This data set lists the band gap and mean nearest-neighbour distance of 18 crystals that contain scandium, all calculated with LDA in VASP.

```
crystal               band gap (eV)  mean nearest-neighbour distance (Å)
Sc4ZrHfSi2O14 (Cm)            4.562                               1.8143
ScAlO3 (C2/m)                 3.947                               1.8983
MgScGaO4 (R3m)                3.391                               1.9518
ScNbPb2O6 (Pmm2)              2.247                               2.0287
ScAl2GaP4 (Pm)                1.485                               2.3645
Sc2Ge2O5 (P-3m1)              0.843                               2.1693
Sc3InN4 (R-3m)                0.514                               2.2279
Sc3In2N5 (I4/mmm)             0.246                               2.2190
ScBN2 (P-62m)                 0.000                               1.6167
ScZnGe (P-62m)                0.000                               2.5828
Sc2CN (P4/mmm)                0.000                               2.2524
ScTi6Nb (P-6m2)               0.000                               2.8368
Ba2ScBiO6 (P4/mmm)            0.000                               2.2301
CsSc3Au2Te6 (C2/m)            0.000                               2.8548
Sc2ZrHfIn2Co4 (Amm2)          0.000                               2.5456
LaSc3N4 (Cmmm)                0.000                               2.2776
ScMn2 (P6_3/mmc)              0.000                               2.4986
Y3ScPt4Bi4 (P-43m)            0.000                               2.8162
```

Across the table, crystals with a larger mean nearest-neighbour distance tend to have a smaller band gap, although the trend is not strict. Set against ScBN2, ScAl2GaP4 breaks the pattern: with 2.3645 Å its mean nearest-neighbour distance is larger than the 1.6167 Å of ScBN2, but with 1.485 eV its band gap is larger than the 0.000 eV of ScBN2. The band gaps in this data set were calculated with LDA, which usually gives values smaller than those measured.